# Worked example: mean nearest-neighbour distance and surface energy for films with (010) faces

We consider 12 films with (010) faces. For each of them, mean nearest-neighbour distance and surface energy were calculated with PET-OMAD-S+D3(BJ), using UPET.

```
crystal          crystal structure    film  mean nearest-neighbour distance (Å)  surface energy (J/m²)
YSc2In2N5(010)                Imm2   4.7 Å                               2.2073                    1.5
ZnCd3HgTe5(010)                 Cm   4.5 Å                               2.6708                    0.4
Sc3InN4(010)                  C2/m   6.4 Å                               2.0779                    3.0
Zn5TeSeS3(010)                Imm2   5.9 Å                               2.3206                    0.7
MgZn3O4(010)                    Cm   6.6 Å                               1.8993                    1.5
HfTiO4(010)               P2_12_12   7.6 Å                               1.9031                    1.8
ZnGeN2(010)                 P2_1/c   9.6 Å                               1.8536                    1.7
Cs2HfS3(010)                P2_1/m   3.9 Å                               2.7052                    0.4
Al5InP6(010)                    Cm  17.6 Å                               2.3491                    1.3
SnSiO4(010)                   Cmmm  12.8 Å                               1.8407                    1.6
CdSb(010)                     Pbca   8.2 Å                               2.7567                    0.7
AlBN2(010)                  Pmc2_1   5.0 Å                               1.6369                    3.1
```

Compare any two crystals in the table. In most cases, the one with the higher surface energy has the smaller mean nearest-neighbour distance. An example against the trend is Sc3InN4(010) compared with SnSiO4(010). With 3.0 J/m² against 1.6 J/m², Sc3InN4(010) has the higher surface energy. Its mean nearest-neighbour distance, however, is larger: 2.0779 Å against 1.8407 Å.